The table lists the formation energy and maximum atomic spin moment of 14 crystals of space group Cmmm, calculated with PBEsol in Quantum ESPRESSO 7.5. We obtain the mean atomic mass from the formula, not from the calculations.

| crystal | mean atomic mass (u) | formation energy (eV/atom) | max. spin moment of an atom (μB) |
|---|---|---|---|
| VCr2O6 | 27.9 | -2.16 | 1.9 |
| NbV2RuO8 | 35.3 | -2.23 | 0.2 |
| HfTi2VO8 | 37.8 | -3.03 | 0.7 |
| TaV3O8 | 38.5 | -2.58 | 1.1 |
| Cr3WO8 | 39.0 | -2.10 | 2.1 |
| SrMn2O3 | 40.9 | -1.86 | 2.8 |
| MnAl4Co2Ni | 42.4 | -0.50 | 1.3 |
| MnFeNi2 | 57.0 | -0.05 | 2.8 |
| MnFe2Ni9 | 57.9 | -0.10 | 3.1 |
| MnNi5 | 58.1 | -0.05 | 3.0 |
| Fe2CoCu | 58.5 | 0.09 | 2.5 |
| MnCu5 | 62.1 | 0.08 | 3.5 |
| V2Se5 | 71.0 | -0.28 | 0.6 |
| MnFe7Pt8 | 125.4 | -0.22 | 3.4 |

In most pairs of crystals, the one with the higher formation energy also has the larger maximum atomic spin moment. Compare Fe2CoCu with MnFe7Pt8: Fe2CoCu has the higher formation energy (0.09 eV/atom versus -0.22 eV/atom) but the smaller maximum atomic spin moment (2.5 μB versus 3.4 μB). The mean maximum atomic spin moment is 0.9 μB for the 5 crystals that contain vanadium and 2.7 μB for all others. The maximum atomic spin moment peaks at 3.5 μB for MnCu5 and bottoms out at 0.2 μB for NbV2RuO8.